# The work function and density of states near the Fermi level of films with (11-20) faces from calculation

This table holds calculated work function and density of states near the Fermi level for 14 films with (11-20) faces. The calculations used PBEsol and were run in SIESTA 5.4.2. I took the structures from an earlier relaxation with PBE.

```
crystal	crystal structure	film	work function (eV)	DOS within 0.2 eV of the Fermi level (states/eV per atom)
LaY(11-20)	R3m	7.4 Å	2.012	1.6
Zr(11-20)	hcp	4.8 Å	2.583	1.7
Ti2C(11-20)	R-3m	6.2 Å	2.620	1.2
Ti(11-20)	hcp	4.4 Å	2.630	1.9
TiNb2MoN4(11-20)	P-6m2	5.8 Å	3.439	0.7
HfTaNb2N4(11-20)	P3m1	7.5 Å	3.623	0.6
NbP(11-20)	WC type	11.6 Å	3.947	0.5
Re(11-20)	hcp	6.9 Å	4.178	1.0
Ru(11-20)	hcp	6.8 Å	4.306	1.5
Si6SnC(11-20)	R3m	7.5 Å	4.418	0.2
CoCuSi4(11-20)	R-3m	3.9 Å	4.484	0.4
WSiC2(11-20)	R3m	7.8 Å	4.530	0.4
CoNiAs2(11-20)	P-3m1	3.6 Å	4.826	0.6
MoB2(11-20)	R-3m	9.1 Å	4.843	0.4
```

The work function and the density of states near the Fermi level tend to move in opposite directions in this set. An exception to this is Ru(11-20). Its work function (4.306 eV) is larger than that of TiNb2MoN4(11-20) (3.439 eV), yet its density of states near the Fermi level (1.5 states/eV per atom) is higher than the 0.7 states/eV per atom of TiNb2MoN4(11-20). Of the crystals in the table, Ti(11-20) has the highest density of states near the Fermi level, at 1.9 states/eV per atom, and Si6SnC(11-20) has the lowest density of states near the Fermi level, at 0.2 states/eV per atom.